Crystals of two elements: Poisson's ratio and elastic constant C12

We calculated the Poisson's ratio and elastic constant C12 of 8 crystals of two elements. The method was PET-MAD-S 1.6, and the runs were done in UPET.

\begin{tabular}{lrrr}
\hline
crystal & structure & Poisson's ratio & C12 (GPa) \\
\hline
HgTe & P3\_121 & 0.2825 & 4.3 \\
ZrZn3 & Cu3Au type & 0.2732 & 78.8 \\
TaAl3 & I4/mmm & 0.1874 & 94.8 \\
Ti3Pd2 & I4/mmm & 0.3265 & 108.5 \\
CdPd2 & cubic Laves & 0.3949 & 112.0 \\
HfO2 & fluorite & 0.3096 & 112.2 \\
NiSi2 & fluorite & 0.2809 & 119.2 \\
SiC & rock salt & 0.1258 & 156.5 \\
\hline
\end{tabular}

In the table, CdPd2 has the highest Poisson's ratio. That value is 0.3949. At the other end sits SiC, with 0.1258. Now compare the elastic constant C12 with the Poisson's ratio. In this table there is no clear relation between them.